Films with (10-10) faces: work function, density of states near the Fermi level and surface energy

This table contains 14 films with (10-10) faces together with their work function, density of states near the Fermi level and surface energy, each calculated with PBEsol as implemented in Quantum ESPRESSO.

| crystal | crystal structure | film | work function (eV) | DOS within 0.2 eV of the Fermi level (states/eV per atom) | surface energy (J/m²) |
|---|---|---|---|---|---|
| TaCo2(10-10) | P6_3/mmc | 4.1 Å | 4.2 | 1.514 | 3.2 |
| ZrOs2(10-10) | P6_3/mmc | 4.5 Å | 4.0 | 1.244 | 3.0 |
| V2AlC(10-10) | P6_3/mmc | 7.5 Å | 4.0 | 0.890 | 3.4 |
| MgPdO2(10-10) | R-3m | 5.3 Å | 5.2 | 0.883 | 0.8 |
| Fe2Si(10-10) | P-3m1 | 6.7 Å | 4.7 | 0.854 | 2.6 |
| NbMnP2(10-10) | P-3m1 | 5.6 Å | 4.9 | 0.759 | 1.8 |
| ZrRuAs(10-10) | P-62m | 22.7 Å | 3.7 | 0.660 | 2.3 |
| Zr2AlN(10-10) | P6_3/mmc | 11.2 Å | 3.9 | 0.654 | 2.4 |
| NbC(10-10) | NiAs type | 10.7 Å | 3.6 | 0.493 | 2.9 |
| Hf3CN2(10-10) | P6_322 | 14.2 Å | 3.8 | 0.426 | 3.3 |
| TiN(10-10) | NiAs type | 7.6 Å | 3.3 | 0.396 | 2.5 |
| Ta2WN3(10-10) | P-62m | 13.4 Å | 4.6 | 0.386 | 2.7 |
| Ta2NbN3(10-10) | P-62c | 13.5 Å | 4.6 | 0.380 | 3.5 |
| Al3Cu(10-10) | P-3m1 | 9.7 Å | 4.1 | 0.316 | 0.8 |

Within this table, the density of states near the Fermi level cannot be inferred from the work function. The two show no clear trend. The 5 crystals that contain nitrogen have a mean density of states near the Fermi level of 0.448 states/eV per atom, compared with 0.846 states/eV per atom for the others. The density of states near the Fermi level ranges from 0.316 states/eV per atom for Al3Cu(10-10) to 1.514 states/eV per atom for TaCo2(10-10).